For 8 crystals that contain thorium, we calculated the density and volume per atom using r2SCAN as implemented in the unnamed plane-wave code, and the results are collected here.

| crystal | density (g/cm³) | volume per atom (Å³) |
|---|---|---|
| ThPbBr6 (P-31c) | 5.1 | 37.43 |
| ThTi2O6 (C2/m) | 6.1 | 12.89 |
| ThCd2 (P6/mmm) | 9.9 | 25.42 |
| ThAu2Si2 (I4/mmm) | 11.8 | 19.15 |
| ThBi (Imma) | 11.9 | 30.83 |
| ThBi (CsCl type) | 12.0 | 30.57 |
| ThPb (R-3m) | 12.0 | 30.36 |
| ThPb (P4/mmm) | 12.1 | 30.11 |

We find no clear connection between the volume per atom and the density in this set. Dividing the mean atomic mass by the volume per atom gives the density. For mass in u and volume in Å³, a factor of 1.6605 converts the result to g/cm³. The volume per atom ranges from 12.89 Å³ for ThTi2O6 to 37.43 Å³ for ThPbBr6.